# The degree of spin polarisation near the Fermi level and density of crystals that contain silver

We computed the degree of spin polarisation near the Fermi level and density of 9 crystals that contain silver at the PBE level in GPAW, and the table gathers the values. Because PBE usually overestimates volumes by a small amount, the resulting densities are slightly too low. Not all of these crystals are necessarily accessible in practice, since calculations of this kind cannot show whether they can be made, and some exist only on paper.

| crystal | structure | degree of spin polarisation (%) | density (g/cm³) |
|---|---|---|---|
| CuAgPtIr | P3m1 | 1.27 | 15.447 |
| CoCuAgSn | F-43m | 41.71 | 9.349 |
| Cd3CoNi3Ag | P4mm | 59.33 | 9.183 |
| FeAg | P4/mmm | 69.72 | 9.007 |
| FeAg | R-3m | 67.79 | 8.984 |
| GaFe2Ag4Si | R-3m | 71.13 | 8.370 |
| V2GaAg4Si | R-3m | 64.80 | 7.994 |
| Mn2ZnAg | P4/mmm | 66.88 | 7.818 |
| Mn2CoAgSb2 | R3m | 73.36 | 7.539 |

The density ranges from 7.539 g/cm³ for Mn2CoAgSb2 to 15.447 g/cm³ for CuAgPtIr. As a rule, though not a strict one, the density decreases as the degree of spin polarisation near the Fermi level increases. The trend does not hold for FeAg (P4/mmm) and V2GaAg4Si. Although the degree of spin polarisation near the Fermi level of FeAg (P4/mmm) is higher (69.72 % versus 64.80 %), its density (9.007 g/cm³) is higher than that of V2GaAg4Si (7.994 g/cm³).